In this example, MACE and MACE-MPA-0 were used to calculate the minimum optical phonon frequency and mean nearest-neighbour distance for 15 crystals that contain bismuth, and the results are collected in the table below. Unlike the other columns, the mean atomic mass comes from the formula alone, not from the calculations.

| crystal | structure | min. optical phonon at Γ (cm⁻¹) | mean nearest-neighbour distance (Å) | mean atomic mass (u) |
|---|---|---|---|---|
| LaTiBi2O6 | P3m1 | -183.06 | 2.25 | 70 |
| TiBiO3 | R-3c | -144.46 | 2.11 | 61 |
| NiBi4 | P4/nbm | 13.06 | 2.88 | 179 |
| TaBiS4 | Cmmm | -60.83 | 2.49 | 86 |
| GaBiO3 | Cm | 74.41 | 1.98 | 65 |
| Al3In3Bi2SbAs3 | Cm | 35.82 | 2.66 | 99 |
| K4BiPO5 | Amm2 | -55.41 | 2.19 | 43 |
| KBiTe2 | R-3m | 63.71 | 3.28 | 126 |
| SrSnBi2O6 | R32 | -120.95 | 2.15 | 72 |
| NbPb2BiO6 | P4/mmm | -265.31 | 2.24 | 81 |
| Mg3BiSb | P3m1 | 55.27 | 2.95 | 81 |
| Ge2BiSb3Te8 | Pm | 12.67 | 2.99 | 124 |
| LiBiO3 | R-3 | 81.95 | 2.13 | 53 |
| BiSbTe3 | Immm | 10.05 | 3.11 | 143 |
| InAg4Bi | P-6m2 | -27.48 | 2.87 | 126 |

Comparing minimum optical phonon frequency and mean nearest-neighbour distance in this table, no clear relation between the two appears. Looking down the column, LiBiO3 has the highest minimum optical phonon frequency in the table (81.95 cm⁻¹), while NbPb2BiO6 has the lowest (-265.31 cm⁻¹).

In this table, a negative phonon frequency stands for an imaginary frequency. An imaginary frequency tells us that the structure is not stable in this form.